The table lists formation energy and mean nearest-neighbour distance for 7 crystals of space group P3m1. All values were calculated with PBE+D3(BJ) in GPAW.

```
crystal,formation energy (eV/atom),mean nearest-neighbour distance (Å)
Hf2VSe3S3,-1.27,2.54
Nb3WSeS7,-1.07,2.46
TaMoTeS3,-0.82,2.50
NbReSe2S2,-0.66,2.47
Pt3Te2Se4,-0.37,2.58
Sn2Te3Se,-0.09,2.96
B2SbP,0.11,2.03
```

The mean nearest-neighbour distance does not follow the formation energy in any clear way in these data. Mean formation energy: −0.96 eV/atom for the 4 crystals that contain sulfur, −0.12 eV/atom for the rest.